## Elastic constant C44 and Young's modulus for a set of crystals that contain titanium

The table lists elastic constant C44 and Young's modulus for 12 crystals that contain titanium. All values were calculated with PW91 in SIESTA.

| crystal | C44 (GPa) | Young's modulus (GPa) |
|---|---|---|
| TiN (rock salt) | 166.13 | 461 |
| TiWCN (R3m) | 160.34 | 422 |
| SrTiO3 (cubic perovskite) | 114.11 | 281 |
| CaTiO3 (cubic perovskite) | 104.33 | 279 |
| BaTiO3 (cubic perovskite) | 126.43 | 274 |
| SrTi2PbO6 (Fm-3m) | 112.39 | 271 |
| PbTiO3 (cubic perovskite) | 98.88 | 241 |
| Ti2Pt2SiGe (P-4m2) | 84.45 | 166 |
| Li2TiWO6 (R3) | 27.12 | 117 |
| BaCaTi2O6 (P4mm) | 10.81 | 97 |
| Ti3Au (Cu3Au type) | 28.57 | 72 |
| TiAu (CsCl type) | 63.78 | 66 |

The Young's modulus is highest for TiN and lowest for TiAu, at 461 GPa and 66 GPa respectively. On the whole, Young's modulus follows elastic constant C44: where the elastic constant C44 is higher, the Young's modulus tends to be higher. Compare TiAu with Li2TiWO6. TiAu has the higher elastic constant C44, 63.78 GPa against 27.12 GPa, and still its Young's modulus of 66 GPa is lower than the 117 GPa of Li2TiWO6. CaTiO3 279 GPa, SrTiO3 281 GPa, BaTiO3 274 GPa: one element steps down its group, yet the Young's modulus does not move steadily either way.

These results say nothing about whether every crystal here can be made. Some are known only on paper.